Calculated formation energy and density for crystals that contain tellurium

Using SIESTA 5.4.2 at the BLYP+D3(BJ) level, we computed the formation energy and density of 7 crystals that contain tellurium. The table collects these results.

```
crystal     structure  formation energy (eV/atom)  density (g/cm³)
Mg2ZnCdTe4       P3m1                       −0.59            4.754
MgHg4Te5        I-4m2                       −0.24            7.194
Mg3TeSeS         Imm2                       −1.35            3.254
Cd3TeSeS         Imm2                       −0.53            5.407
In2TeSe         P-6m2                       −0.41            5.611
Zn5TeSe4        I-4m2                       −0.56            5.289
Zn3TeSeS         Imm2                       −0.61            5.064
```

Crystals with a higher density mostly have a higher formation energy as well, although this is a tendency rather than a strict rule. A counterexample is found in Zn3TeSeS and Mg2ZnCdTe4: 5.064 g/cm³ against 4.754 g/cm³ in density, so Zn3TeSeS has the higher density, but −0.61 eV/atom against −0.59 eV/atom in formation energy, so its formation energy is lower.

Averaged over the 3 crystals that contain sulfur, the density is 4.575 g/cm³. For the remaining crystals the average is 5.712 g/cm³. The density is highest for MgHg4Te5, at 7.194 g/cm³, and lowest for Mg3TeSeS, at 3.254 g/cm³.